**Lattice parameters a for crystals of space group Pmm2 that contain nitrogen**

The data cover 16 crystals of space group Pmm2 that contain nitrogen. Their lattice parameters a were computed in Quantum ESPRESSO at the PBE+D3(BJ) level. The mean atomic mass was taken from the formula, not from the calculations.

| crystal | a (Å) | mean atomic mass (u) |
|---|---|---|
| AlGaB2N4 | 2.9389 | 21.8 |
| AlGaP2N4 | 3.3471 | 26.8 |
| GaB3P2N2 | 3.0330 | 24.0 |
| AlB3P2N2 | 3.0188 | 18.7 |
| AlB7N8 | 2.5754 | 13.4 |
| AlB3PN3 | 2.7952 | 16.6 |
| B3SbN4 | 2.6376 | 26.3 |
| B7SbN8 | 2.6169 | 19.3 |
| AlIn3N4 | 3.4804 | 53.4 |
| AlGaIn2N4 | 3.5621 | 47.8 |
| GaB3PN3 | 2.8067 | 21.9 |
| Ga3AlN4 | 3.2052 | 36.5 |
| AlP3N4 | 3.4705 | 22.0 |
| InB3PN3 | 2.8539 | 27.5 |
| InB3P2N2 | 3.1126 | 29.7 |
| AlB3N4 | 2.6382 | 14.4 |

- As a rule, a higher mean atomic mass comes with a larger lattice parameter a. The trend is clear but not strict.
- B3SbN4 and AlB3P2N2 form an exception. The mean atomic mass of B3SbN4 is 26.3 u, against 18.7 u for AlB3P2N2. The lattice parameter a of B3SbN4 is 2.6376 Å, which is smaller than the 3.0188 Å of AlB3P2N2.
- For the 11 crystals that contain boron, the lattice parameter a averages 2.8207 Å. For all others it averages 3.4131 Å.